### Worked example: elastic constant C33, Young's modulus and band gap of crystals of space group P-4m2

Below you will find 10 crystals of space group P-4m2, together with their elastic constant C33, Young's modulus and band gap. These numbers were calculated using SIESTA and vdW-DF-cx. Bear in mind that the mean atomic mass needs no calculation of this kind, since it comes straight from the formula.

```
crystal     mean atomic mass (u)  C33 (GPa)  Young's modulus (GPa)  band gap (eV)
AlTlSb2                    118.7         58                     51           0.00
GaTlSb2                    129.4         56                     45           0.00
GaAgTe2                    108.2         82                     47           0.00
In2SbP                      95.6         71                     60           0.00
Si3Sn                       50.7        116                    110           0.19
Si3Ge                       39.2        139                    139           0.35
HfSnC2                      80.3        192                    126           0.45
Al3CuP2Te2                  57.7         91                     80           0.63
AgGaS2                      60.4        103                     47           0.67
Al3CuP2Se2                  45.5        103                     87           0.95
```

Of the crystals in the table, Si3Ge has the highest Young's modulus, at 139 GPa, and GaTlSb2 has the lowest, at 45 GPa. As a rule, crystals with a higher elastic constant C33 also have a higher Young's modulus, though there are exceptions. Compared with In2SbP, AgGaS2 has the higher elastic constant C33 (103 GPa against 71 GPa), yet its Young's modulus of 47 GPa is lower than the 60 GPa of In2SbP.